### Distance to the site's neighbours and change in volume per atom across point defects in crystals that contain silicon

The table below collects the distance to the site's neighbours and change in volume per atom for 11 point defects in crystals that contain silicon, computed with PET-OMat-S in UPET.

```
crystal    crystal structure                                           defect  mean distance to neighbours (Å)  change in volume (%)
Si5GeN8                   Pm                        C-doped, cell of 42 atoms                             1.80                  0.79
NiSi2               fluorite                       Al-doped, cell of 24 atoms                             2.39                  0.26
Si3Ge                     Cm                                         12.5% As                             2.43                 −0.13
NiSi                    Pnma  25% Ga, −0.5% biaxial strain in the (001) plane                             2.48                  2.83
SiGe3Sn4                P3m1                       Ga-doped, cell of 32 atoms                             2.52                 −1.50
SiGe2Pb                P-4m2                                         12.5% Ga                             2.53                  0.43
PdPtSi          half-Heusler                       Ge-doped, cell of 24 atoms                             2.54                  1.01
Si2GeSnC2               P3m1                                           25% Bi                             2.59                  4.43
IrSi                    Pnma                       Al-doped, cell of 32 atoms                             2.61                  0.03
W2MoSi6                 C222                       Ta-doped, cell of 36 atoms                             2.65                  0.61
ScAuSi                 P-6m2                                           25% Ti                             2.93                 −3.04
```

As for change in volume per atom and distance to the site's neighbours, I can't see a clear link between them in these numbers.